## Selected crystals with the zinc-blende structure: calculated Poisson's ratio, elastic constant C12, mean nearest-neighbour distance and elastic constant C44

The 6 crystals with the zinc-blende structure below are listed with their Poisson's ratio, elastic constant C12, mean nearest-neighbour distance and elastic constant C44, computed by PBE+rVV10L in VASP.

```
crystal  Poisson's ratio  C12 (GPa)  mean nearest-neighbour distance (Å)  C44 (GPa)
GaSb              0.2525         34                                2.677         36
GaN               0.2554        136                                1.964        147
GaAs              0.2384         45                                2.478         51
InSb              0.2898         31                                2.855         25
InAs              0.2917         40                                2.666         33
GaP               0.2351         56                                2.374         65
```

The mean nearest-neighbour distance is largest for InSb and smallest for GaN, at 2.855 Å and 1.964 Å respectively. Sorting the table by elastic constant C12 yields precisely the reverse of the order by mean nearest-neighbour distance.